**Crystals that contain oxygen: band gap, formation energy and maximum zone-centre phonon frequency without LO shift**

For 8 crystals that contain oxygen, the band gap, formation energy and maximum zone-centre phonon frequency without LO shift were computed at the PBE level in VASP and are listed here. We did not compute the mean atomic mass. It was obtained from the chemical formula.

```
crystal,structure,band gap (eV),formation energy (eV/atom),mean atomic mass (u),"max. phonon at Γ, no LO shift (cm⁻¹)"
HfPbO3,cubic perovskite,2.415,-2.557,86.7,546.49
LaScBi2O6,R3,3.035,-2.310,69.8,558.12
Ca3SnO,Pm-3m,0.000,-1.630,51.0,281.05
LaAl2BiO6,P4/mmm,2.888,-2.667,49.8,669.15
Sr2ScTaO6,C2/m,3.367,-3.216,49.7,800.60
Zr2N2O,P2_1/m,1.040,-2.065,45.3,667.70
ZrO2,rutile,3.552,-3.415,41.1,748.84
AlGaO3,R3m,2.810,-2.390,28.9,736.81
```

There was a general trend in the table for the maximum zone-centre phonon frequency without LO shift to be higher when the band gap was larger. LaScBi2O6 and AlGaO3 went against the tendency. The band gap was larger for LaScBi2O6 (3.035 eV) than for AlGaO3 (2.810 eV), while the maximum zone-centre phonon frequency without LO shift of LaScBi2O6 (558.12 cm⁻¹) was lower than that of AlGaO3 (736.81 cm⁻¹). The highest maximum zone-centre phonon frequency without LO shift in the table was found for Sr2ScTaO6, at 800.60 cm⁻¹. The lowest maximum zone-centre phonon frequency without LO shift was that of Ca3SnO, at 281.05 cm⁻¹. Calculated with PBE, band gaps are usually below the measured ones. Some of these crystals exist only on paper, and calculations of this kind do not tell whether they can be made.